Worked example: minimum direct gap and formation energy of crystals that contain bromine

Below you will find 19 crystals that contain bromine, together with their minimum direct gap and formation energy. These numbers were calculated using CP2K and optB88-vdW.

| crystal | minimum direct gap (eV) | formation energy (eV/atom) |
|---|---|---|
| Ti2BrN2Cl (Pmm2) | 0.647 | −1.792 |
| K2PdBr3Cl (Amm2) | 0.913 | −1.505 |
| LiCuBrCl (P3m1) | 0.976 | −1.195 |
| Ge3I4Br2 (P-3m1) | 1.103 | −0.782 |
| Ca2AsBr (P-6m2) | 1.166 | −1.561 |
| Cs2PdBr3Cl (Amm2) | 1.214 | −1.533 |
| Ge3I5Br (P3m1) | 1.670 | −0.757 |
| Zr2BrN2Cl (Pmm2) | 1.834 | −2.050 |
| CsSnI2Br (Pmmm) | 1.847 | −1.367 |
| CsGeI2Br (Pmmm) | 1.946 | −1.271 |
| Pb3I5Br (P3m1) | 2.127 | −1.111 |
| KInBrCl (Amm2) | 2.183 | −1.567 |
| CdGe2Br6 (P-3m1) | 2.234 | −1.005 |
| Hf2BrN2Cl (Pmm2) | 2.298 | −2.154 |
| KLiSn4Br10 (I422) | 2.330 | −1.279 |
| BiSbBr6 (R3) | 2.349 | −0.980 |
| CsPbI2Br (Pmmm) | 2.419 | −1.453 |
| Cs3BrCl2 (P-3m1) | 4.877 | −2.229 |
| Li2BrCl (P3m1) | 5.033 | −1.963 |

The minimum direct gap ranges from 0.647 eV for Ti2BrN2Cl up to 5.033 eV for Li2BrCl. Sorting the table by formation energy does not put the minimum direct gap into any recognisable order.